The following table summarizes the minimum direct gap and ionisation energy calculated for 14 sheets that contain zinc, where every calculation used PBEsol in VASP.

| crystal | minimum direct gap (eV) | ionisation energy (eV) |
|---|---|---|
| ZnTe | 0.875 | 5.1 |
| ZnAl2Se4 | 1.311 | 4.7 |
| ZnCdI4 | 2.214 | 6.1 |
| ZnAl2O4 | 1.670 | 4.7 |
| ZnHgCl4 | 2.593 | 7.4 |
| CaZnBr4 | 3.395 | 7.3 |
| Sc2ZnSe4 | 1.085 | 5.4 |
| ZnBi2S4 | 1.433 | 6.0 |
| ZnI2 | 2.300 | 6.0 |
| ZnCdCl4 | 4.121 | 7.8 |
| ZnCl2 | 4.621 | 7.7 |
| ZnGeCl6 | 2.663 | 7.6 |
| ZnMoTeO6 | 3.184 | 7.9 |
| ZnTeO4 | 2.406 | 8.1 |

The minimum direct gap ranges from 0.875 eV for ZnTe to 4.621 eV for ZnCl2. The minimum direct gap and the ionisation energy tend to increase together, so that crystals whose minimum direct gap is larger mostly show a higher ionisation energy.

For CaZnBr4 and ZnTeO4 the tendency does not hold. With 3.395 eV, the minimum direct gap of CaZnBr4 is larger than the 2.406 eV of ZnTeO4, yet its ionisation energy, 7.3 eV, is lower than 8.1 eV. For the 4 crystals that contain chlorine, the mean minimum direct gap amounts to 3.500 eV, whereas the other crystals have a mean of 1.987 eV.